### Formation energy and minimum direct gap of crystals that contain aluminium

Here are 9 crystals that contain aluminium. Their formation energy and minimum direct gap were calculated with revPBE+D3(BJ) in CP2K. Only the mean atomic mass is not a calculated value. It follows from the formula.

| crystal | structure | formation energy (eV/atom) | minimum direct gap (eV) | mean atomic mass (u) |
|---|---|---|---|---|
| Al3B2As3P2 | Imm2 | -0.12 | 0.4 | 38.9 |
| AlGa6P7 | R3m | -0.43 | 1.9 | 47.3 |
| AlGa2InS6 | R3 | -0.87 | 1.3 | 47.4 |
| AlInS3 | P6_3/mmc | -0.90 | 1.4 | 47.6 |
| Al3Ga2As3P2 | Imm2 | -0.40 | 1.5 | 50.7 |
| Al6GaSb2As5 | R3m | -0.25 | 0.5 | 60.7 |
| AlIn6P7 | R3m | -0.19 | 0.9 | 66.6 |
| Al2InSb2As | P3m1 | -0.08 | 0.5 | 81.2 |
| AlInSbAs | Pm | -0.11 | 0.3 | 84.6 |

The formation energy ranges from -0.90 eV/atom for AlInS3 to -0.08 eV/atom for Al2InSb2As. Crystals with a larger minimum direct gap mostly have a lower formation energy. One exception is AlGa6P7. Its minimum direct gap is larger than that of AlInS3 (1.9 eV vs 1.4 eV), but its formation energy is higher (-0.43 eV/atom vs -0.90 eV/atom). The 5 crystals that contain arsenic have a mean formation energy of -0.19 eV/atom, the others -0.60 eV/atom.